### Calculated ionisation energy and surface energy of films that contain arsenic

Each row of the table is one of 11 films that contain arsenic, with its ionisation energy and surface energy as obtained from PBEsol calculations in VASP 6.6.1.

```
crystal	crystal structure	film	ionisation energy (eV)	surface energy (J/m²)
Al2AsP(11-20)	P3m1	5.9 Å	5.58	0.86
Ga3AlAs4(11-20)	R3m	4.0 Å	5.33	0.59
In6SbAs2P3(10-10)	P31m	6.4 Å	5.20	0.54
Al5SbAs4(11-20)	R3m	6.1 Å	5.15	0.77
GaBSbAs(11-20)	R3m	3.8 Å	5.15	0.67
In3As2N(100)	Imm2	8.1 Å	5.09	0.56
Ga2InAsP2(010)	Imm2	4.0 Å	4.95	0.58
AlGa2In2As5(100)	Imm2	6.2 Å	4.92	0.68
Ga4SbAsP2(11-20)	R3m	10.0 Å	4.87	0.61
Ga3SbAs2(100)	I-4m2	10.3 Å	4.65	0.63
Sr2ZnAsP(100)	Cmc2_1	6.3 Å	3.60	0.97
```

The two ends of the ionisation energy column are Al2AsP(11-20), whose value of 5.58 eV is the highest, and Sr2ZnAsP(100), whose value of 3.60 eV is the lowest. There is no clear connection here between the ionisation energy and the surface energy. Compare In6SbAs2P3(10-10) and Al5SbAs4(11-20): the ionisation energy is nearly equal (5.20 eV and 5.15 eV), yet the surface energy differs clearly (0.54 J/m² and 0.77 J/m²). Among the crystals, 4 contain aluminium. Their mean ionisation energy is 5.25 eV, compared with 4.79 eV for the remaining ones.